**Calculated change in volume per atom and distance to the site's neighbours for point defects in crystals that contain molybdenum**

The table below holds change in volume per atom and distance to the site's neighbours for 10 point defects in crystals that contain molybdenum. All values were calculated with PBE+D3(BJ) using GPAW.

```
crystal     crystal structure                                          defect  change in volume (%)  mean distance to neighbours (Å)
WMoSe2S2                 P3m1                      Fe-doped, cell of 24 atoms                  -0.4                            2.391
TaMoSe3S                 P3m1                                         16.7% P                  -1.7                            2.457
W3MoTe4Se4               Pmm2                                          25% Bi                   0.7                            2.916
Mo4Te5Se3                  Pm                                        12.5% In                   2.6                            2.898
WMoSe4                  P-6m2                                          25% Cl                  -0.8                            2.574
WMoTeS3                  P3m1                       P-doped, cell of 36 atoms                  -0.6                            2.429
MoS2                 P6_3/mmc  25% As, +2% biaxial strain in the (0001) plane                  -0.2                            2.600
Mo2TeSe2S               P-3m1                      Sb-doped, cell of 36 atoms                   0.1                            2.731
ReMo3S8                  Pmm2                                        6.25% Cl                   0.0                            2.499
WMoTe2S2                 P3m1                      Sc-doped, cell of 24 atoms                   1.6                            2.675
```

Crystals with a larger change in volume per atom mostly have a larger distance to the site's neighbours as well. Fe-doped WMoSe2S2 and TaMoSe3S with 16.7% P go against the trend. Change in volume per atom: -0.4 % and -1.7 %. Distance to the site's neighbours: 2.391 Å and 2.457 Å, so the distance to the site's neighbours of Fe-doped WMoSe2S2 is smaller.

Range of change in volume per atom: from -1.7 % for TaMoSe3S with 16.7% P to 2.6 % for Mo4Te5Se3 with 12.5% In. Averaged over the 5 crystals that contain tellurium, the change in volume per atom is 0.9 %. Over the rest it is -0.6 %.